For 7 films with (100) faces, we calculated the mean nearest-neighbour distance and surface energy with MACE-MPA-0, using MACE 0.3.16. The results are collected in the table below.

| crystal | crystal structure | film | mean nearest-neighbour distance (Å) | surface energy (J/m²) |
|---|---|---|---|---|
| NbWSi4(100) | C2/m | 4.0 Å | 2.5486 | 1.92 |
| ZrO2(100) | P4_2/nmc | 9.0 Å | 2.0847 | 1.26 |
| ZrHfO4(100) | Cmmm | 3.5 Å | 2.0642 | 1.60 |
| MgZnCdO3(100) | Imm2 | 5.0 Å | 1.9806 | 1.00 |
| NbO2(100) | C2/m | 6.1 Å | 1.9303 | 1.04 |
| LaTaSi2O8(100) | I-4m2 | 3.5 Å | 1.7446 | 0.78 |
| ZnSiO3(100) | C2/m | 5.9 Å | 1.7316 | −0.44 |

In general, the surface energy is higher where the mean nearest-neighbour distance is larger, with some exceptions. Compared with ZrHfO4(100), ZrO2(100) has a larger mean nearest-neighbour distance (2.0847 Å versus 2.0642 Å) but a surface energy that is lower (1.26 J/m² versus 1.60 J/m²), contrary to the general tendency. Although the mean nearest-neighbour distance of LaTaSi2O8(100) (1.7446 Å) is close to that of ZnSiO3(100) (1.7316 Å), their surface energies differ clearly, at 0.78 J/m² and −0.44 J/m².